Crystals of space group P-3m1, formation energy, volume per atom and maximum atomic spin moment

This page lists the formation energy, volume per atom and maximum atomic spin moment of 12 crystals of space group P-3m1. I calculated all values with PBE+U in VASP.

```
crystal      formation energy (eV/atom)  volume per atom (Å³)  max. spin moment of an atom (μB)
Na2VO2F                           -2.53                 11.47                              1.87
TiCr2Ag6F18                       -2.26                 15.00                              2.87
RbCrW2O8                          -2.22                 18.85                              2.87
CrFe2F9                           -2.79                 14.73                              4.43
Sr3MgV2O9                         -2.95                 12.05                              0.00
Rb3Gd2Cl9                         -2.57                 34.11                              6.85
Ba3Sr2V4O15                       -2.87                 13.09                              0.00
Ti2CrCu6F18                       -2.46                 13.21                              2.96
Sr5Mn5O14                         -2.46                 13.50                              3.50
Sr5V3Cr2O15                       -2.81                 12.46                              2.82
BaCrO3                            -2.57                 13.06                              2.86
K3VMn2O8                          -1.85                 14.95                              2.68
```

As a rule, the larger the maximum atomic spin moment, the larger the volume per atom, although the trend is not strict. CrFe2F9 does not fit the trend. Compared with RbCrW2O8, its maximum atomic spin moment is larger (4.43 μB against 2.87 μB), while its volume per atom is smaller (14.73 Å³ against 18.85 Å³).